**Crystals of space group I-42d: density, lattice parameter a and band gap**

Calculations with PBEsol+D3 in SIESTA 5.4.2 provided the density, lattice parameter a and band gap of the 10 crystals of space group I-42d in the table.

| crystal | density (g/cm³) | a (Å) | band gap (eV) |
|---|---|---|---|
| CuAsN2 | 6.2 | 4.58 | 0.000 |
| CuSbN2 | 6.7 | 4.70 | 0.000 |
| AlAuS2 | 5.9 | 5.54 | 1.106 |
| SnS2 | 4.0 | 5.38 | 1.415 |
| MgCdTe2 | 4.9 | 6.43 | 1.702 |
| MgCdSe2 | 4.5 | 5.98 | 1.676 |
| GaCuTe2 | 6.1 | 5.96 | 0.483 |
| GaAgTe2 | 6.1 | 6.24 | 0.392 |
| CuPN2 | 5.4 | 4.43 | 1.688 |
| CdGeP2 | 4.7 | 5.69 | 0.962 |

Grouping the table by whether the crystals contain cadmium gives a mean band gap of 1.447 eV for those 3 crystals and 0.726 eV for the others. Crystals with a higher density tend to have a smaller band gap, although not without exception. An exception is MgCdTe2: its density is higher than that of SnS2 (4.9 g/cm³ against 4.0 g/cm³), yet its band gap is larger (1.702 eV against 1.415 eV).